**Computed densities of states near the Fermi level across a set of crystals of space group Fmm2**

Using VASP, the densities of states near the Fermi level of the 8 crystals of space group Fmm2 collected in this table were computed with LAK. The geometries used here come from an earlier relaxation with PBEsol. As for the mean atomic mass, it is fixed by the formula and does not depend on the calculations.

| crystal | mean atomic mass (u) | DOS within 0.2 eV of the Fermi level (states/eV per atom) |
|---|---|---|
| Si3C | 24.07 | 0.226 |
| Al3InAu2 | 98.28 | 0.328 |
| Al3Cu2Ir | 66.71 | 0.341 |
| Al3CoCu2 | 44.50 | 0.406 |
| TiAlW | 86.23 | 0.718 |
| PtRu7 | 112.82 | 0.812 |
| PtIr7 | 192.58 | 1.187 |
| PtRh7 | 114.43 | 1.680 |

In most cases, a higher mean atomic mass goes together with a higher density of states near the Fermi level. An exception is Al3InAu2: its mean atomic mass (98.28 u) is higher than that of Al3CoCu2 (44.50 u), yet its density of states near the Fermi level, 0.328 states/eV per atom, is lower than that of Al3CoCu2 (0.406 states/eV per atom). Across the table, the density of states near the Fermi level ranges from 0.226 states/eV per atom for Si3C to 1.680 states/eV per atom for PtRh7.